Data set on crystals that contain gallium: transverse speed of sound, Poisson's ratio and shear modulus

In the table, 9 crystals that contain gallium are listed together with their transverse speed of sound, Poisson's ratio and shear modulus, obtained from PBE calculations performed in the unnamed code.

```
crystal,transverse speed of sound (km/s),Poisson's ratio,shear modulus (GPa)
GaAlN2 (Pmn2_1),4.92,0.2465,111.81
Ga3AsP2 (P3m1),3.29,0.2268,47.50
GaInO3 (R32),3.21,0.3235,68.66
Ga7Sb3P4 (R3),2.89,0.2292,39.91
Ga7Sb3As2P2 (P1),2.72,0.2318,37.02
Ga7Sb3As3P (P1),2.59,0.2309,34.40
Ga2SbAs (Pmc2_1),2.50,0.2391,32.47
Ga3InSb4 (Amm2),2.15,0.2541,24.70
Ga2HgSe4 (I-4),1.79,0.2543,18.33
```

- Of the crystals listed, GaAlN2 has the highest shear modulus, 111.81 GPa, and Ga2HgSe4 has the lowest shear modulus, 18.33 GPa.
- When the crystals are compared in pairs, the one with the higher transverse speed of sound usually also has the higher shear modulus.
- A counterexample is Ga3AsP2, whose transverse speed of sound (3.29 km/s) is higher than that of GaInO3 (3.21 km/s) but whose shear modulus (47.50 GPa) is lower than the value for GaInO3 (68.66 GPa).